**Calculated volume per atom, basal-plane phonon-limited resistivity at 300 K and basal-plane Drude plasma energy of crystals that contain zirconium**

In this example we computed the volume per atom, basal-plane phonon-limited resistivity at 300 K and basal-plane Drude plasma energy of 9 crystals that contain zirconium. Every calculation used PBEsol and was run in the unnamed code.

```
crystal	structure	volume per atom (Å³)	basal-plane phonon-limited resistivity at 300 K (μΩ cm)	basal-plane Drude plasma energy (eV)
ZrB2	P6/mmm	10.08	4	4.5
ZrTi2N3	P-3m1	10.13	17	6.9
Zr2TiN3	P-3m1	10.97	17	7.1
ZrHfC2	R-3m	12.47	15	3.3
ZrTiN2	R3m	13.33	25	4.3
ZrNi2Si2	I4/mmm	13.41	15	4.6
ZrNbN	P3m1	14.56	38	2.6
Zr2S	P6_3/mmc	19.73	58	2.5
ZrTe	NiAs type	23.15	31	2.6
```

Looking down the volume per atom column, we found the largest value for ZrTe (23.15 Å³) and the smallest for ZrB2 (10.08 Å³). When we sorted the crystals by volume per atom, the basal-plane Drude plasma energy mostly went the other way: where the volume per atom was larger, the basal-plane Drude plasma energy was usually lower. The trend breaks for Zr2TiN3 and ZrB2. Although the volume per atom of Zr2TiN3 is larger (10.97 Å³, compared with 10.08 Å³ for ZrB2), the basal-plane Drude plasma energy of Zr2TiN3 is higher (7.1 eV, compared with 4.5 eV). The tendency did not hold for ZrNi2Si2 and ZrHfC2 either. Although ZrNi2Si2 had a larger volume per atom (13.41 Å³, compared with 12.47 Å³ for ZrHfC2), its basal-plane Drude plasma energy (4.6 eV) was higher than that of ZrHfC2 (3.3 eV). A close look at ZrB2 and ZrTi2N3 was useful. Their volume per atom was almost equal, 10.08 Å³ and 10.13 Å³, yet the basal-plane Drude plasma energy was 4.5 eV for ZrB2 and 6.9 eV for ZrTi2N3.